Formation energy, mean nearest-neighbour distance and density of crystals that contain silicon

For 11 crystals that contain silicon, we calculated formation energy, mean nearest-neighbour distance and density with PBEsol in VASP. The results are in the table. Mean atomic masses come from the formulas, not from the calculations.

| crystal | structure | formation energy (eV/atom) | mean nearest-neighbour distance (Å) | density (g/cm³) | mean atomic mass (u) |
|---|---|---|---|---|---|
| Si8SnC3 | C222 | 0.3247 | 2.0086 | 3.40 | 31.6 |
| Hf2TiSiO8 | I-4m2 | −3.3066 | 1.7796 | 6.85 | 46.7 |
| HfTiSiC | Pmn2_1 | −0.5607 | 2.2187 | 8.21 | 66.6 |
| Zr2V2SiGe | P4mm | −0.7738 | 2.6035 | 6.58 | 64.2 |
| Co2RuSi6 | Immm | −0.4888 | 2.3201 | 5.40 | 43.0 |
| SiPb | I-4m2 | 0.5026 | 2.8606 | 8.34 | 117.6 |
| CaIn2SiGe | I4mm | −0.1278 | 2.7651 | 5.23 | 74.1 |
| Si7Ge9 | P3m1 | 0.0171 | 2.3912 | 4.12 | 53.1 |
| Si5Pb3 | Amm2 | 0.3890 | 2.4895 | 5.96 | 95.3 |
| Mo2Si2CN | Cmmm | 0.3399 | 1.9683 | 6.55 | 45.7 |
| Hf3TiNi4Si4 | P-43m | −0.8378 | 2.4385 | 8.46 | 77.5 |

Where the mean nearest-neighbour distance is larger, the mean atomic mass is usually higher too. Compare Si8SnC3 and Hf2TiSiO8. Si8SnC3 has a larger mean nearest-neighbour distance (2.0086 Å, against 1.7796 Å for Hf2TiSiO8), but a lower mean atomic mass (31.6 u, against 46.7 u). Across the table, the mean nearest-neighbour distance ranges from 1.7796 Å for Hf2TiSiO8 to 2.8606 Å for SiPb.